Computed change in volume per atom and distance to the site's neighbours of chlorine-doped crystals

The change in volume per atom and distance to the site's neighbours given here for 10 chlorine-doped crystals came from PBE+D3(BJ) calculations run in GPAW 26.7.0.

```
crystal      crystal structure                      defect  change in volume (%)  mean distance to neighbours (Å)
VPBr                    P6_3mc  Cl-doped, cell of 24 atoms                 -0.88                           2.4325
NbWTe2Se2                 P3m1  Cl-doped, cell of 36 atoms                 -1.32                           2.4899
WMoSe2S2                  P3m1  Cl-doped, cell of 24 atoms                 -0.84                           2.5057
W4TeS7                    P3m1  Cl-doped, cell of 36 atoms                  0.38                           2.5356
Ga2SeS                    P3m1  Cl-doped, cell of 48 atoms                 -0.10                           2.5377
GaIn3Te2Se2               P3m1  Cl-doped, cell of 32 atoms                  1.08                           2.6735
HfSeS                     P3m1  Cl-doped, cell of 27 atoms                 -0.72                           2.6747
ZrHfSe4                  P-3m1  Cl-doped, cell of 36 atoms                 -0.57                           2.6947
PtSn3S8                   C2/m  Cl-doped, cell of 24 atoms                  2.09                           2.7553
Sn3Se5S                   P3m1  Cl-doped, cell of 36 atoms                  0.60                           2.8037
```

The change in volume per atom ranged from -1.32 % for Cl-doped NbWTe2Se2 to 2.09 % for Cl-doped PtSn3S8. A larger distance to the site's neighbours tended to go with a larger change in volume per atom in this table. Cl-doped HfSeS and Cl-doped W4TeS7 did not fit this. The distance to the site's neighbours of Cl-doped HfSeS was larger (2.6747 Å against 2.5356 Å), but its change in volume per atom, -0.72 %, was smaller than the 0.38 % of Cl-doped W4TeS7. Likewise, Cl-doped ZrHfSe4 had a larger distance to the site's neighbours than Cl-doped GaIn3Te2Se2, 2.6947 Å compared with 2.6735 Å. Its change in volume per atom, at -0.57 %, was nevertheless smaller than the 1.08 % recorded for Cl-doped GaIn3Te2Se2. A close match in distance to the site's neighbours (2.6735 Å for Cl-doped GaIn3Te2Se2, 2.6747 Å for Cl-doped HfSeS) did not carry over to the change in volume per atom, which was 1.08 % and -0.72 % respectively.